**Calculated density, mean nearest-neighbour distance and formation energy of crystals that contain ruthenium**

Using SevenNet and SevenNet-0, we obtained the density, mean nearest-neighbour distance and formation energy of 10 crystals that contain ruthenium, listed in the table that follows.

```
crystal     structure  density (g/cm³)  mean nearest-neighbour distance (Å)  formation energy (eV/atom)
CoRuSn2          P2_1             9.75                                 2.61                     -0.0253
TaRu3        P6_3/mmc            13.47                                 2.73                     -0.2300
Ti2CuRu        P4/mmm             7.36                                 2.67                     -0.4272
Al2Ru       CdI2 type             5.94                                 2.61                     -0.4558
Al4CoNiRu2       R-3m             6.97                                 2.52                     -0.6991
SrNbRu2O6       Fm-3m             6.70                                 2.11                     -1.1233
ZrRuP            Pnma             7.98                                 2.53                     -1.1246
Ba3Ru2O7       I4/mmm             6.71                                 2.23                     -1.9395
Sr2RuSnO6      P4/mbm             6.18                                 2.15                     -2.0179
Sr2NbRuO6      P4/mbm             5.91                                 2.12                     -2.3741
```

The formation energy ranges from -2.3741 eV/atom for Sr2NbRuO6 to -0.0253 eV/atom for CoRuSn2. Crystals with a higher formation energy mostly show a larger mean nearest-neighbour distance too, although not every pair need follow this. The trend does not hold for SrNbRu2O6 and Ba3Ru2O7. Although the formation energy of SrNbRu2O6 is higher (-1.1233 eV/atom versus -1.9395 eV/atom), its mean nearest-neighbour distance (2.11 Å) is smaller than that of Ba3Ru2O7 (2.23 Å). Of the crystals listed, 4 contain oxygen. Their formation energy averages -1.8637 eV/atom, against -0.4937 eV/atom for the remaining ones.